# Films with (001) faces: mean nearest-neighbour distance, surface energy, minimum direct gap and electron affinity

Listed here are 13 films with (001) faces with their mean nearest-neighbour distance, surface energy, minimum direct gap and electron affinity, calculated with PBEsol in GPAW 26.7.0.

| crystal | crystal structure | film | mean nearest-neighbour distance (Å) | surface energy (J/m²) | minimum direct gap (eV) | electron affinity (eV) |
|---|---|---|---|---|---|---|
| CsCl(001) | rock salt | 10.3 Å | 3.4211 | 0.10 | 4.7 | 1.101 |
| CsI(001) | rock salt | 11.5 Å | 3.7949 | 0.08 | 3.9 | 1.527 |
| RbBr(001) | rock salt | 6.8 Å | 3.3739 | 0.10 | 4.3 | 1.530 |
| BaCl2(001) | Pnma | 18.7 Å | 3.0543 | 0.29 | 5.0 | 1.561 |
| BaO2(001) | I4/mmm | 6.8 Å | 1.8601 | 0.29 | 2.3 | 2.115 |
| NaBr(001) | rock salt | 11.8 Å | 2.9339 | 0.14 | 4.2 | 2.167 |
| MgS(001) | rock salt | 10.4 Å | 2.5488 | 0.49 | 3.3 | 2.682 |
| YN(001) | rock salt | 7.3 Å | 2.3471 | 1.15 | 0.2 | 2.981 |
| MgSe(001) | rock salt | 8.2 Å | 2.6687 | 0.43 | 2.3 | 3.529 |
| GaAs(001) | Pa-3 | 6.9 Å | 2.4369 | 0.39 | 1.6 | 4.014 |
| CdBiS2Cl(001) | Pnma | 12.5 Å | 2.5553 | 0.46 | 1.0 | 4.139 |
| TiO2(001) | C2/m | 18.8 Å | 1.8544 | 0.56 | 2.8 | 4.417 |
| MgZn2O3(001) | Immm | 13.5 Å | 2.0782 | 1.76 | 0.9 | 4.903 |

There is a tendency for the surface energy to increase with the electron affinity. For GaAs(001) and MgS(001) the order is not as expected. GaAs(001) has a larger electron affinity (4.014 eV against 2.682 eV) and a lower surface energy (0.39 J/m² against 0.49 J/m²). CdBiS2Cl(001) and YN(001) are also an exception. CdBiS2Cl(001) has the larger electron affinity (4.139 eV against 2.981 eV), yet its surface energy is lower (0.46 J/m² against 1.15 J/m²). The highest surface energy in the table is that of MgZn2O3(001), 1.76 J/m². The lowest is that of CsI(001), 0.08 J/m². The 3 crystals that contain magnesium have a mean surface energy of 0.89 J/m². The others have a mean of 0.36 J/m².